The table holds 7 crystals of space group I-4 that contain sulfur. It lists their minimum direct gap and effective electron mass. GPAW was used to compute these with r2SCAN. The crystal structures were relaxed beforehand with PBEsol. The mean atomic mass does not come from the calculations. The formula fixes it.

| crystal | minimum direct gap (eV) | mean atomic mass (u) | electron mass (mₑ) |
|---|---|---|---|
| Ga2HgS4 | 2.2 | 67 | 0.214 |
| ZnGa2S4 | 3.0 | 48 | 0.253 |
| LaPS4 | 2.4 | 50 | 0.469 |
| Ga2CdS4 | 2.8 | 54 | 0.238 |
| BPS4 | 2.7 | 28 | 2.000 |
| AlGaAg2S4 | 2.0 | 55 | 0.213 |
| YPS4 | 2.5 | 41 | 1.362 |

The effective electron mass ranges from 0.213 mₑ to 2.000 mₑ. The low end is AlGaAg2S4. The high end is BPS4. Crystals with a higher mean atomic mass mostly have a smaller effective electron mass. This is a tendency, not a strict rule. Compare Ga2HgS4 with AlGaAg2S4. The mean atomic mass is higher for Ga2HgS4, at 67 u against 55 u. The effective electron mass of Ga2HgS4, 0.214 mₑ, is nevertheless larger than that of AlGaAg2S4, 0.213 mₑ. 4 crystals contain gallium. Their mean effective electron mass is 0.229 mₑ. The mean for the others is 1.277 mₑ.